Values of effective electron mass, effective hole mass and band gap were calculated for 11 crystals of four elements using vdW-DF-C09 in SIESTA 5.4.2 and are tabulated here. The crystal structures were relaxed with PBEsol before these calculations. The column for mean atomic mass is derived from the formula of each crystal and involves no calculation.

| crystal | structure | electron mass (mₑ) | hole mass (mₑ) | band gap (eV) | mean atomic mass (u) |
|---|---|---|---|---|---|
| AlIn3As2P2 | Cm | 0.1 | 0.1 | 0.69 | 72.9 |
| Sr2ZrSnO6 | P4/m | 0.4 | 1.1 | 3.15 | 48.1 |
| ScAl3In2N6 | P3m1 | 0.2 | 0.6 | 0.87 | 36.6 |
| ZrTiPb2O6 | Amm2 | 0.3 | 0.5 | 2.20 | 64.9 |
| Sr2ZrPbO6 | P4/m | 0.3 | 1.2 | 1.32 | 57.0 |
| Na2ScInF6 | Fm-3m | 0.8 | 1.0 | 2.58 | 32.0 |
| AlCoBi2O6 | R3 | 0.9 | 1.9 | 0.66 | 60.0 |
| SrCaZr2O6 | I-42m | 0.9 | 0.9 | 3.73 | 40.6 |
| Cd6TeSe3S2 | Cm | 0.1 | 0.2 | 0.70 | 91.9 |
| La2ScInO6 | P2_1/c | 0.8 | 1.2 | 4.25 | 53.4 |
| SrLi2Nb2O7 | I4/mmm | 0.4 | 1.6 | 1.49 | 33.3 |

Crystals with a larger effective electron mass tend to have a larger effective hole mass as well, though not without exception. One exception is SrCaZr2O6 compared with SrLi2Nb2O7. Its effective electron mass of 0.9 mₑ exceeds the 0.4 mₑ of SrLi2Nb2O7, while its effective hole mass of 0.9 mₑ is smaller than the 1.6 mₑ of SrLi2Nb2O7. Likewise, Na2ScInF6 has a larger effective electron mass than Sr2ZrPbO6 (0.8 mₑ and 0.3 mₑ), while its effective hole mass of 1.0 mₑ is smaller than the 1.2 mₑ found for Sr2ZrPbO6. Of the crystals in the table, AlCoBi2O6 has the largest effective hole mass, at 1.9 mₑ, and AlIn3As2P2 has the smallest effective hole mass, at 0.1 mₑ. Crystals that contain oxygen, 7 in total, average 1.2 mₑ in effective hole mass, compared with 0.5 mₑ for the remaining ones.